The table lists the elastic constant C13, shear modulus and mean nearest-neighbour distance of 11 crystals that contain boron, calculated with LDA in GPAW.

| crystal | C13 (GPa) | shear modulus (GPa) | mean nearest-neighbour distance (Å) |
|---|---|---|---|
| InBSb2 (P-4m2) | 52.15 | 30.2 | 2.43 |
| GaB2SbAs2 (P3m1) | 43.63 | 73.5 | 2.18 |
| LuBSe3 (R-3c) | 49.72 | 25.8 | 2.10 |
| GaBP2 (P3m1) | 47.50 | 81.1 | 2.07 |
| BAs (wurtzite) | 30.48 | 135.8 | 2.05 |
| MgB2 (P6/mmm) | 39.54 | 130.2 | 1.99 |
| TaB2 (P6/mmm) | 218.23 | 227.0 | 1.98 |
| BP (wurtzite) | 30.34 | 169.1 | 1.94 |
| BP (P-6m2) | -0.10 | 47.9 | 1.84 |
| B2PN (R3m) | 83.71 | 198.3 | 1.67 |
| BN (wurtzite) | 65.46 | 405.3 | 1.55 |

Crystals with a higher shear modulus tend to have a smaller mean nearest-neighbour distance, though not without exceptions. The tendency does not hold for BAs compared with BP (P-6m2). With shear modulus values of 135.8 GPa and 47.9 GPa, their mean nearest-neighbour distances are 2.05 Å and 1.84 Å, so the mean nearest-neighbour distance of BAs is larger. Each step down the group lowers the shear modulus, as the series BN 405.3 GPa, BP (wurtzite) 169.1 GPa, BAs 135.8 GPa shows. Values of the shear modulus range from 25.8 GPa for LuBSe3 to 405.3 GPa for BN.